All entries in the table come from PET-OMat-S calculations in UPET and give the elastic constant C44, Poisson's ratio and Debye temperature of 17 crystals that contain indium.

```
crystal     structure  C44 (GPa)  Poisson's ratio  elastic Debye temperature (K)
GaIn4Sb4As       R-3m      25.86           0.3655                            163
GaInN2           R-3m      89.57           0.3313                            433
ScIn3O6            R3      61.52           0.3197                            453
GaIn3Bi4        P-43m      17.91           0.3169                            137
V3In2N         P4_132      71.04           0.3146                            401
ScIn5N6         P-4m2      71.98           0.3132                            387
In6Sb5N         P-4m2      25.00           0.3078                            190
In6Sb3As2P       P3m1      18.62           0.2957                            203
In5Sb3As2       I-4m2      27.16           0.2898                            200
Ga3InAsN3        P3m1      50.16           0.2892                            397
Al2InB5N8       I-4m2     129.08           0.2719                            912
AlIn2P3         I-4m2      47.46           0.2687                            345
GaIn2N3        I4/mmm     128.58           0.2582                            506
Al3GaInP5         R3m      38.79           0.2581                            437
InAlN2           R-3m     104.45           0.2409                            635
Ga6InN7          R-3m     107.21           0.2402                            614
Y6ScInN8         R-3m      95.64           0.2300                            573
```

The Debye temperature is usually higher where the elastic constant C44 is higher. ScIn5N6 runs against this trend: its elastic constant C44 is higher than that of Al3GaInP5 (71.98 GPa against 38.79 GPa), yet its Debye temperature is lower (387 K against 437 K). GaIn3Bi4 sits at the bottom of the elastic constant C44 range with 17.91 GPa, and Al2InB5N8 at the top with 129.08 GPa.